The table lists the longitudinal speed of sound and elastic constant C12 of 17 crystals of space group P3m1, as calculated with PBE in the unnamed plane-wave code.

\begin{tabular}{lrr}
\hline
crystal & longitudinal speed of sound (km/s) & C12 (GPa) \\
\hline
GaIn2Sb2P & 3.9 & 29.44 \\
CdHgTeSe & 2.9 & 32.44 \\
Mg6TeSe5 & 4.4 & 34.69 \\
Si4GeSn & 6.1 & 36.68 \\
ZnBe2Cd3Se5S & 4.0 & 37.50 \\
Zn6TeSe4S & 4.2 & 39.93 \\
CdHg2S3 & 3.4 & 40.68 \\
AlInAsP & 5.1 & 42.50 \\
AlIn2P3 & 5.4 & 42.64 \\
AlGa2AsP2 & 5.9 & 43.03 \\
Ga3InP4 & 5.5 & 43.70 \\
Al3GaIn2P6 & 6.0 & 48.57 \\
GaBPN & 8.5 & 70.97 \\
Al3NiPt & 5.8 & 90.69 \\
AlIn2N3 & 6.2 & 91.35 \\
ScInN2 & 6.2 & 110.27 \\
HfNbCrN3 & 6.1 & 199.47 \\
\hline
\end{tabular}

For GaBPN, a longitudinal speed of sound of 8.5 km/s is calculated, which is the highest in the table. The lowest longitudinal speed of sound is that of CdHgTeSe, 2.9 km/s. In general, the elastic constant C12 is higher where the longitudinal speed of sound is higher. Si4GeSn and AlIn2P3 go against this. Although the longitudinal speed of sound of Si4GeSn (6.1 km/s) is higher than that of AlIn2P3 (5.4 km/s), a lower elastic constant C12 is obtained for Si4GeSn: 36.68 GPa against 42.64 GPa.